**Table of minimum optical phonon frequency, bulk modulus and Young's modulus for crystals of space group Cm**

The table below gives the minimum optical phonon frequency, bulk modulus and Young's modulus of 11 crystals of space group Cm, as calculated with PBE in CP2K 2026.2.

```
crystal	min. optical phonon at Γ (cm⁻¹)	bulk modulus (GPa)	Young's modulus (GPa)
CuAgGeS3	41.4	60	59.8
AlGaIn2Sb4	34.5	39	55.8
CuAgGeTe3	32.7	43	42.4
Si4Ge5Sn	56.0	66	118.6
Ga3In2As2P3	50.7	62	93.7
Cs2Sn4Br5Cl5	26.8	7	12.0
SiGe3Pb2	37.6	44	64.1
SiSnPb	34.3	39	57.9
SiGe	90.7	74	133.8
Ge5Pb3	20.9	40	53.0
Al3SbAsP	79.3	64	96.4
```

Of the crystals in the table, SiGe has the highest minimum optical phonon frequency, at 90.7 cm⁻¹, and Ge5Pb3 the lowest, at 20.9 cm⁻¹. The Young's modulus generally increases with the minimum optical phonon frequency. Where the minimum optical phonon frequency is higher, the Young's modulus is for the most part higher too. Compare CuAgGeS3 and SiGe3Pb2: the minimum optical phonon frequency is higher for CuAgGeS3 (41.4 cm⁻¹ against 37.6 cm⁻¹), whereas the Young's modulus of CuAgGeS3 is lower (59.8 GPa against 64.1 GPa). This does not follow the tendency. Averaged over the 3 crystals that contain lead, the minimum optical phonon frequency amounts to 30.9 cm⁻¹. For the others, the average is 51.5 cm⁻¹. Whether each of these crystals can actually be prepared is not established by such calculations. Some are known only as theoretical structures.